Minimum direct gaps of crystals of four elements

Here we look at 9 crystals of four elements. Their minimum direct gaps, given in the table, come from calculations with vdW-DF-C09 carried out in SIESTA. Before these calculations, the structures were relaxed with PBE+D3(BJ), a different method. The mean atomic mass in the table is not a result of the calculations but follows directly from the formula.

| crystal | structure | minimum direct gap (eV) | mean atomic mass (u) |
|---|---|---|---|
| NaBH8O7 | P-1 | 3.902 | 9 |
| BeCdH2F2 | Cmmm | 3.204 | 27 |
| CaZnSn2O4 | I4mm | 1.737 | 51 |
| WMo3SeS7 | P3m1 | 1.285 | 65 |
| WMo3Se3S5 | P3m1 | 1.455 | 72 |
| LuVAs2Cl2 | Pm | 0.583 | 74 |
| VGaHg4O8 | F222 | 0.872 | 75 |
| ZrHf3Se2S6 | Cm | 0.450 | 81 |
| HfPt2Se5S | Cm | 0.676 | 111 |

The minimum direct gap and the mean atomic mass tend to move in opposite directions: where the minimum direct gap is larger, the mean atomic mass is usually lower. One exception is WMo3Se3S5 compared with WMo3SeS7. Its minimum direct gap of 1.455 eV exceeds the 1.285 eV of WMo3SeS7, while its mean atomic mass of 72 u is higher than the 65 u of WMo3SeS7. The 4 crystals that contain selenium have a mean minimum direct gap of 0.967 eV, while the others average 2.060 eV. The minimum direct gap is largest for NaBH8O7, at 3.902 eV, and smallest for ZrHf3Se2S6, at 0.450 eV.